**Computed gap between filled and empty levels and defect formation energy of point defects in crystals that contain oxygen**

Here we gather the calculated gap between filled and empty levels and defect formation energy of 12 point defects in crystals that contain oxygen. Every value was obtained with PBE using GPAW.

```
crystal,crystal structure,defect,gap between filled and empty levels (eV),defect formation energy (eV)
ZrHfO4,P-4m2,"Zr vacancy, +2.4% biaxial strain in the (001) plane, cell of 23 atoms",0.28,15.68
GeSn3O8,Pmm2,"Sn vacancy (site 1 of 6), cell of 23 atoms",0.00,11.13
BaZrO3,cubic perovskite,"Ba-on-Zr antisite, cell of 40 atoms",0.00,9.84
LuYO3,R32,"O vacancy (site 1 of 2), cell of 29 atoms",1.27,6.58
TaCuO3,Cmcm,"O vacancy (2-fold site), cell of 29 atoms",1.31,5.20
CuScO2,P6_3/mmc,"O vacancy, cell of 31 atoms",1.57,5.17
GeO2,Pa-3,"O interstitial, cell of 25 atoms",0.84,4.89
ZrSO,P4/nmm,"O vacancy, cell of 23 atoms",1.08,4.36
LaYNb2O8,C2,"La interstitial, cell of 25 atoms",0.00,3.84
Y2TaNbO8,C2,"Nb interstitial, cell of 25 atoms",0.25,3.40
InCu7O4,P2/m,"H interstitial, cell of 25 atoms",0.00,0.62
Sc2AlInO6,R3,"Al-on-In antisite, cell of 40 atoms",3.72,-3.04
```

- The two ends of the table in defect formation energy are the Zr vacancy in ZrHfO4, with 15.68 eV, and the Al-on-In antisite in Sc2AlInO6, with -3.04 eV, the former having the highest defect formation energy and the latter the lowest defect formation energy.
- In this table, the defect formation energy and the gap between filled and empty levels show no clear relation to each other.
- The 3 crystals that contain zirconium have a mean defect formation energy of 9.96 eV, compared with 4.20 eV for the remaining ones.

Each defect here is neutral, and its energy is calculated for atoms exchanged with the pure elements.